Transverse speed of sound, mean nearest-neighbour distance and formation energy for crystals of space group P3m1

Below are transverse speed of sound, mean nearest-neighbour distance and formation energy for 13 crystals of space group P3m1. The values were computed with r2SCAN, using GPAW.

| crystal | transverse speed of sound (km/s) | mean nearest-neighbour distance (Å) | formation energy (eV/atom) |
|---|---|---|---|
| Ga2BP3 | 4.18 | 2.1714 | -0.26 |
| SiGe | 4.00 | 2.3913 | 0.03 |
| AlInAsP | 2.98 | 2.4812 | -0.50 |
| AlGaInAs3 | 2.81 | 2.4816 | -0.47 |
| AlInAs2 | 2.72 | 2.5051 | -0.48 |
| BaGaGeH | 2.67 | 2.1626 | -0.59 |
| GaInAs2 | 2.53 | 2.5211 | -0.39 |
| Pb3TeSeS | 1.89 | 3.0693 | -0.60 |
| Zn2Hg2SeS3 | 1.85 | 2.4188 | -0.56 |
| Zn3HgTe4 | 1.84 | 2.6654 | -0.46 |
| ZnHgSe2 | 1.68 | 2.5082 | -0.53 |
| MgHg2S3 | 1.67 | 2.5138 | -0.72 |
| HgZnTe2 | 1.63 | 2.6969 | -0.37 |

Transverse speed of sound and mean nearest-neighbour distance tend to move in opposite directions: where transverse speed of sound is higher, mean nearest-neighbour distance is mostly smaller. Against the tendency: transverse speed of sound 1.89 km/s for Pb3TeSeS and 1.67 km/s for MgHg2S3, mean nearest-neighbour distance 3.0693 Å and 2.5138 Å. The mean nearest-neighbour distance of Pb3TeSeS is thus larger despite its higher transverse speed of sound. Crystals that contain mercury (5 of them) average 1.73 km/s in transverse speed of sound. The remaining crystals average 2.97 km/s.